Reading a table of crystals of space group P6/mmm: density, basal-plane product of resistivity and mean free path and mean nearest-neighbour distance

The density, basal-plane product of resistivity and mean free path and mean nearest-neighbour distance of 16 crystals of space group P6/mmm appear in the table that follows. They come from calculations with PBEsol, carried out in the unnamed code. The mean atomic mass is not a result of the calculations. It follows directly from the chemical formula.

| crystal | density (g/cm³) | basal-plane product of resistivity and mean free path (×10⁻¹⁶ Ω m²) | mean nearest-neighbour distance (Å) | mean atomic mass (u) |
|---|---|---|---|---|
| CsAu2 | 9.139 | 20.87 | 3.020 | 175.6 |
| CaPt5 | 15.763 | 14.27 | 2.730 | 169.2 |
| KAu2 | 8.734 | 17.59 | 2.930 | 144.3 |
| LaIr3B2 | 14.968 | 22.47 | 2.362 | 122.9 |
| LaPd2 | 8.964 | 12.95 | 2.792 | 117.2 |
| Cu2W | 13.541 | 11.39 | 2.449 | 103.6 |
| SrGa2Ag3 | 7.531 | 15.69 | 2.800 | 91.8 |
| CoSn | 8.997 | 65.86 | 2.579 | 88.8 |
| In2Ni3Sn | 8.676 | 16.81 | 2.597 | 87.4 |
| TaC2 | 12.754 | 4.43 | 2.022 | 68.3 |
| NiGe | 7.912 | 13.91 | 2.428 | 65.7 |
| LuB2 | 10.018 | 9.41 | 2.103 | 65.5 |
| ZrC2 | 6.791 | 6.16 | 2.025 | 38.4 |
| YB2 | 5.173 | 10.05 | 2.156 | 36.8 |
| ScP2 | 3.666 | 6.32 | 2.517 | 35.6 |
| ScC2 | 4.675 | 8.02 | 1.878 | 23.0 |

Of all the crystals listed, CoSn has the largest basal-plane product of resistivity and mean free path (65.86 ×10⁻¹⁶ Ω m²) and TaC2 the smallest (4.43 ×10⁻¹⁶ Ω m²). Crystals with a larger basal-plane product of resistivity and mean free path tend, on the whole, to have a higher mean atomic mass as well. This does not hold for every pair. Although the basal-plane product of resistivity and mean free path of CoSn (65.86 ×10⁻¹⁶ Ω m²) is larger than that of CaPt5 (14.27 ×10⁻¹⁶ Ω m²), the mean atomic mass of CoSn is lower: 88.8 u against 169.2 u.